This page collects calculated band gap, maximum zone-centre phonon frequency without LO shift, density and volume per atom for 10 crystals that contain gallium. The calculations used PBEsol in CP2K.

\begin{tabular}{lrrrrr}
\hline
crystal & structure & band gap (eV) & max. phonon at Γ, no LO shift (cm⁻¹) & density (g/cm³) & volume per atom (Å³) \\
\hline
ScGaAsP & R3m & 0.652 & 334.54 & 3.74 & 24.493 \\
Al2GaIn3Sb6 & P3m1 & 0.000 & 311.08 & 5.08 & 32.648 \\
Ca2TaGaO6 & I4/m & 4.346 & 845.96 & 6.13 & 11.555 \\
Sr3Ga & Fm-3m & 0.000 & 116.93 & 3.71 & 37.223 \\
Al3GaAs2P2 & Fmm2 & 1.221 & 415.93 & 3.42 & 22.010 \\
Sr3GaO & Pm-3m & 0.000 & 263.32 & 4.33 & 26.740 \\
GaIn2SbAs2 & I-4m2 & 0.000 & 209.56 & 5.46 & 28.942 \\
GaIn2As2P & Imm2 & 0.000 & 324.19 & 5.16 & 25.738 \\
ScGa2InS6 & P-3m1 & 0.443 & 355.17 & 3.93 & 20.793 \\
ScGa2InO6 & P-3m1 & 1.884 & 664.97 & 5.74 & 11.435 \\
\hline
\end{tabular}

On the whole, the maximum zone-centre phonon frequency without LO shift is higher in crystals whose band gap is larger. ScGaAsP breaks the pattern when set beside ScGa2InS6. Its band gap is larger (0.652 eV against 0.443 eV). Its maximum zone-centre phonon frequency without LO shift, however, is lower (334.54 cm⁻¹ against 355.17 cm⁻¹).

Measured band gaps are usually larger than those from PBEsol.